I ran LDA calculations in Quantum ESPRESSO on 10 crystals of space group Pm to get their minimum direct gap, formation energy and volume per atom. The table gives the results.

| crystal | minimum direct gap (eV) | formation energy (eV/atom) | volume per atom (Å³) |
|---|---|---|---|
| AlIn7As2P6 | 0.528 | -0.25 | 24.7 |
| GaIn7As2P6 | 0.328 | -0.22 | 24.6 |
| In7BAs2P6 | 0.148 | -0.11 | 23.4 |
| GeSn5N8 | 0.425 | 0.00 | 15.3 |
| Hf5GeN8 | 1.399 | -1.55 | 14.8 |
| ZrMoO5 | 1.009 | -2.81 | 13.1 |
| Si2Ge3SnN8 | 2.432 | -0.58 | 12.0 |
| TaVO5 | 1.285 | -2.81 | 11.9 |
| HfSiC2 | 0.651 | -0.17 | 11.8 |
| Si5GeN8 | 4.217 | -1.29 | 10.6 |

The largest volume per atom here belongs to AlIn7As2P6, at 24.7 Å³. At the other end is Si5GeN8, with 10.6 Å³. As a rule, a larger volume per atom goes with a smaller minimum direct gap in this table. An exception I find is Hf5GeN8, whose volume per atom (14.8 Å³) is larger than that of HfSiC2 (11.8 Å³) while its minimum direct gap (1.399 eV) is larger than that of HfSiC2 (0.651 eV). AlIn7As2P6 and In7BAs2P6 likewise break the pattern. Of the two, AlIn7As2P6 has the larger volume per atom, 24.7 Å³ against 23.4 Å³ for In7BAs2P6. Even so, the minimum direct gap I obtained for AlIn7As2P6, 0.528 eV, is larger than the 0.148 eV of In7BAs2P6. For the 3 entries that contain indium, the mean volume per atom comes to 24.2 Å³, compared with 12.8 Å³ for all others. I note that Si2Ge3SnN8 and HfSiC2 share nearly the same volume per atom (12.0 Å³, 11.8 Å³) but differ clearly in minimum direct gap (2.432 eV, 0.651 eV).